With PBE+D2 in Quantum ESPRESSO, the minimum direct gaps were calculated for 12 crystals of three elements. The table collects the results. Before these calculations, the crystal structures had been relaxed with PBE+D3(BJ). Unlike the other columns, the mean atomic mass was not calculated but taken from the formula.

```
crystal	mean atomic mass (u)	minimum direct gap (eV)
In2SeS (P2_1/m)	85.17	1.2
AlB3N4 (P-6m2)	14.43	2.4
Ge2CO2 (I-4m2)	37.85	1.5
ZrBrN (Pmmn)	61.71	1.8
ZnCd3Se4 (I-42m)	89.81	0.7
AlB3N4 (Imm2)	14.43	2.8
ZrIN (Pmmn)	77.38	1.3
In2SeS (P6_3mc)	85.17	0.6
AlClO (Pmmn)	26.14	6.0
GaAlN2 (P-6m2)	31.18	1.9
Al2SeS (P2_1/m)	41.25	1.7
MoTeSe (P-3m1)	100.84	1.3
```

On the whole, minimum direct gap and mean atomic mass move in opposite directions: where the minimum direct gap is larger, the mean atomic mass tends to be lower. For MoTeSe and In2SeS (P6_3mc) the tendency is reversed: minimum direct gap 1.3 eV against 0.6 eV, mean atomic mass 100.84 u against 85.17 u, so MoTeSe has the larger minimum direct gap but the higher mean atomic mass. In the comparison of ZrBrN with Ge2CO2, the tendency breaks down as well. The minimum direct gap is larger for ZrBrN (1.8 eV) than for Ge2CO2 (1.5 eV), but the mean atomic mass of ZrBrN, 61.71 u, is higher than the 37.85 u found for Ge2CO2. Of the entries, 5 contain aluminium. Their mean minimum direct gap is 3.0 eV, while the remaining crystals average 1.2 eV.